# Density and mean nearest-neighbour distance of crystals of three elements: calculated values

The table lists 10 crystals of three elements together with their density and mean nearest-neighbour distance. All values were calculated with LDA in CP2K 2026.2.

| crystal | density (g/cm³) | mean nearest-neighbour distance (Å) |
|---|---|---|
| CoBiO3 (R3c) | 9.800 | 1.994 |
| ScAl5N6 (P31m) | 3.420 | 1.883 |
| Mg2SbSe2 (P6_3/mmc) | 4.548 | 2.660 |
| YHSe (P-6m2) | 6.019 | 2.408 |
| TiNiSn (half-Heusler) | 7.664 | 2.512 |
| AlIn3Sb4 (Pmmm) | 6.920 | 3.029 |
| Si3Ge12Sn (Pm) | 5.072 | 2.403 |
| Mg2In3As3 (P4mm) | 5.996 | 2.913 |
| CaMg2Te3 (P-3m1) | 4.770 | 2.982 |
| CdGeAs2 (Aem2) | 5.672 | 2.444 |

Of all the crystals, CoBiO3 has the highest density, with 9.800 g/cm³. At the other end stands ScAl5N6, with 3.420 g/cm³. Does the mean nearest-neighbour distance follow the density? For these crystals, no clear pattern emerges.